## Calculated density and mean nearest-neighbour distance of crystals of three elements

We ran PET-OMat-S calculations in UPET on 7 crystals of three elements and collected their density and mean nearest-neighbour distance in the table below. The mean atomic mass is not a calculated result. It follows directly from the formula.

```
crystal             mean atomic mass (u)  density (g/cm³)  mean nearest-neighbour distance (Å)
TaVO5 (Pmn2_1)                        45            5.528                                1.810
Zr2TiC (P6_3/mmc)                     61            5.769                                2.501
Ga5C3N (P6_3mc)                       44            5.866                                1.992
CaTa2O6 (P4_2/mnm)                    55            7.125                                2.034
Lu3Te3N (P-62m)                      132            8.089                                2.532
CoNiGe (P3m1)                         63            9.009                                2.386
ZrHf2O6 (P-3m1)                       60            9.154                                2.195
```

The mean nearest-neighbour distance and the mean atomic mass mostly rise together here, with a few crystals out of step. For Zr2TiC and CoNiGe the rule breaks down. The mean nearest-neighbour distance is 2.501 Å for Zr2TiC and 2.386 Å for CoNiGe, while the mean atomic mass is 61 u for Zr2TiC and 63 u for CoNiGe, so the mean atomic mass of Zr2TiC is lower.